Crystals of three elements, Debye temperature, formation energy, bulk modulus and shear modulus

Calculated with BEEF-vdW in VASP 6.6.1, the Debye temperature, formation energy, bulk modulus and shear modulus of 7 crystals of three elements are listed here.

| crystal | elastic Debye temperature (K) | formation energy (eV/atom) | bulk modulus (GPa) | shear modulus (GPa) |
|---|---|---|---|---|
| TlAgS2 (I-42d) | 160 | −0.1669 | 41.32 | 11.83 |
| Y3ScO (Pm-3m) | 265 | −1.1398 | 66.60 | 23.92 |
| Y3GaO (Pm-3m) | 350 | −1.4314 | 84.07 | 47.36 |
| Y3AlO (Pm-3m) | 386 | −1.3943 | 85.05 | 50.55 |
| Mg3ZnSi2 (Pn-3m) | 457 | −0.0631 | 56.37 | 37.82 |
| GaFeCo2 (Heusler) | 464 | −0.2303 | 182.80 | 86.49 |
| W2SiGe3 (Amm2) | 480 | 0.0425 | 180.53 | 147.62 |

Shear modulus and Debye temperature tend to rise together in this table. An exception is Y3GaO. Its shear modulus, 47.36 GPa, is higher than that of Mg3ZnSi2, 37.82 GPa, but its Debye temperature, 350 K, is lower than the 457 K of Mg3ZnSi2. Debye temperature ranges from 160 K for TlAgS2 to 480 K for W2SiGe3.